This file holds formation energy, elastic constant C11, longitudinal speed of sound and maximum zone-centre phonon frequency without LO shift for 12 crystals that contain cadmium. The values come from SevenNet-l3i5 calculations run in SevenNet.

```
crystal            formation energy (eV/atom)  C11 (GPa)  longitudinal speed of sound (km/s)  max. phonon at Γ, no LO shift (cm⁻¹)
MgCd3Se3S (R3m)                        -0.781       72.5                               3.824                                   280
CdPbP2 (P-4m2)                          0.093       84.0                               3.708                                   270
Cd7Pd3 (Im-3m)                         -0.226       82.2                               3.044                                   188
YCd4BiO4 (P4/mmm)                      -1.220      110.5                               3.616                                   407
CdHg4Te5 (I-4m2)                       -0.233       53.7                               2.664                                   134
SrCd2F6 (P-3m1)                        -2.805      114.4                               4.754                                   343
MgCdGeSnO6 (R3)                        -1.746      272.4                               5.969                                   626
Cd4SiSnO8 (F-43m)                      -1.451      167.6                               5.228                                   733
MgIn4CdO8 (F-43m)                      -1.664      181.7                               5.698                                   586
In2CdSnO6 (P-6m2)                      -1.296      181.0                               4.780                                   640
CdCS3 (R-3c)                            0.007       71.7                               4.091                                   782
Mg2ZnCdO4 (P4mm)                       -1.856      256.3                               5.923                                   542
```

As a rule of thumb, a higher elastic constant C11 comes with a higher longitudinal speed of sound in this table. Some crystals do not follow it. YCd4BiO4 is an exception. Its elastic constant C11 is higher than that of CdCS3 (110.5 GPa against 71.7 GPa). Yet its longitudinal speed of sound is lower: 3.616 km/s against 4.091 km/s.